# Crystals that contain oxygen: net spin moments per atom

I calculated the net spin moments per atom of 12 crystals that contain oxygen with PBEsol+U, using SIESTA 5.4.2, and the values are collected in the table below. Before these calculations I had relaxed the crystal structures with PBE. The column with the mean atomic mass is taken from the formula, not from the calculations.

```
crystal     structure  net moment per atom (μB)  mean atomic mass (u)
Ba2LaFeO6       Fm-3m                      0.30                  56.5
La3TiO6            Pm                      0.10                  56.1
Hf2TiVO8        P-42m                      0.08                  48.6
Sr2LaFeO6         R-3                      0.30                  46.6
CoO             I-4m2                      0.00                  37.5
Ca2LaFeO6         R-3                      0.30                  37.1
MgCo7O8          P3m1                      1.31                  35.3
TiNiO3            R-3                      0.40                  30.9
Li3Ni2SbO6       C2/c                      0.33                  29.7
MgNiO2           R-3m                      0.50                  28.7
ZnFeC2O6          R-3                      0.40                  24.1
FeCuC2O6          R-3                      0.50                  23.9
```

I see a general trend: a higher mean atomic mass usually comes with a smaller net spin moment per atom. An exception I noticed is Ba2LaFeO6: its mean atomic mass of 56.5 u is above the 37.5 u of CoO, but its net spin moment per atom, 0.30 μB, is larger than the 0.00 μB I get for CoO. A further case is MgCo7O8 compared with ZnFeC2O6. With 35.3 u against 24.1 u, MgCo7O8 has a higher mean atomic mass, though its net spin moment per atom is larger, at 1.31 μB for MgCo7O8 and 0.40 μB for ZnFeC2O6. The net spin moment per atom ranges from 0.00 μB for CoO up to 1.31 μB for MgCo7O8.